The table lists the change in volume per atom and distance to the site's neighbours of 9 antimony-doped crystals, calculated with PBE in the unnamed code.

```
crystal     crystal structure                      defect  change in volume (%)  mean distance to neighbours (Å)
Ta2NbCN2                   Pm  Sb-doped, cell of 36 atoms                 1.774                           2.3262
Si4GeSn3                   Cm  Sb-doped, cell of 32 atoms                 1.718                           2.7243
LiRh2Si2               P4/mbm  Sb-doped, cell of 30 atoms                 2.934                           2.7279
BaSrPd4As4               C2/m  Sb-doped, cell of 30 atoms                 1.578                           2.7645
Cd2HgTe2Se               Imm2  Sb-doped, cell of 30 atoms                -0.403                           2.7676
SnPb3Te3Se             P4/mmm  Sb-doped, cell of 32 atoms                -0.374                           3.1206
SnPb3TeSe3                 Cm  Sb-doped, cell of 32 atoms                -0.028                           3.1305
Sn4PbTe4Se               Fmm2  Sb-doped, cell of 30 atoms                -1.153                           3.1332
Sn3PbTe4                Pm-3m  Sb-doped, cell of 32 atoms                -1.151                           3.1403
```

As the change in volume per atom increases, the distance to the site's neighbours mostly decreases. Sb-doped SnPb3TeSe3 and Sb-doped Cd2HgTe2Se run against this tendency: Sb-doped SnPb3TeSe3 has the larger change in volume per atom (-0.028 % against -0.403 %), yet its distance to the site's neighbours is larger, 3.1305 Å against 2.7676 Å. At 3.1403 Å, the distance to the site's neighbours of Sb-doped Sn3PbTe4 is the largest in the set, and at 2.3262 Å, that of Sb-doped Ta2NbCN2 is the smallest.